The table lists the calculated density of states near the Fermi level and work function of 6 films with (100) faces. All values were obtained with PBEsol in Quantum ESPRESSO 7.5.

```
crystal          crystal structure                    film  DOS within 0.2 eV of the Fermi level (states/eV per atom)  work function (eV)
La2Sb(100)                  I4/mmm                   9.1 Å                                                       1.32               2.872
CoRuSiGe(100)                 P2_1                   4.6 Å                                                       0.76               4.536
CoNi2Si6(100)               I4/mmm                   3.8 Å                                                       0.40               4.702
CoPdSi2(100)                  P2_1                   4.6 Å                                                       0.52               4.793
CoNi2RuSi8(100)                  –  8 Å, Ru at the surface                                                       0.45               5.002
CrO2(100)                 P4_2/mnm                   6.6 Å                                                       0.41               5.998
```

Across the table, the work function mostly decreases as the density of states near the Fermi level increases. The tendency does not hold for CoNi2RuSi8(100) compared with CoNi2Si6(100). Although the density of states near the Fermi level of CoNi2RuSi8(100) is higher, at 0.45 states/eV per atom against 0.40 states/eV per atom, its work function of 5.002 eV is larger than the 4.702 eV of CoNi2Si6(100). Of all entries, CrO2(100) has the largest work function (5.998 eV) and La2Sb(100) the smallest work function (2.872 eV).